For 9 films with (001) faces, the density of states near the Fermi level and work function were calculated with r2SCAN using GPAW. The values are given below.

| crystal | crystal structure | film | DOS within 0.2 eV of the Fermi level (states/eV per atom) | work function (eV) |
|---|---|---|---|---|
| YAs(001) | rock salt | 23.0 Å | 0.055 | 4.043 |
| HfN(001) | rock salt | 11.2 Å | 0.279 | 2.096 |
| Hf2TaC3(001) | Immm | 14.5 Å | 0.303 | 3.174 |
| PtGe(001) | Pnma | 15.2 Å | 0.327 | 4.724 |
| MnAl12(001) | Im-3 | 11.1 Å | 0.355 | 4.011 |
| CaAg(001) | Cmcm | 13.7 Å | 0.617 | 3.025 |
| TiIrSi2(001) | P2_1/m | 6.0 Å | 0.769 | 4.976 |
| Zr2N(001) | rutile | 6.6 Å | 0.795 | 3.027 |
| Nb2W(001) | I4/mmm | 9.7 Å | 1.191 | 3.863 |

When density of states near the Fermi level is compared with work function, no clear pattern is found for these crystals. In terms of density of states near the Fermi level, Nb2W(001) comes out on top with 1.191 states/eV per atom, and YAs(001) at the bottom with 0.055 states/eV per atom.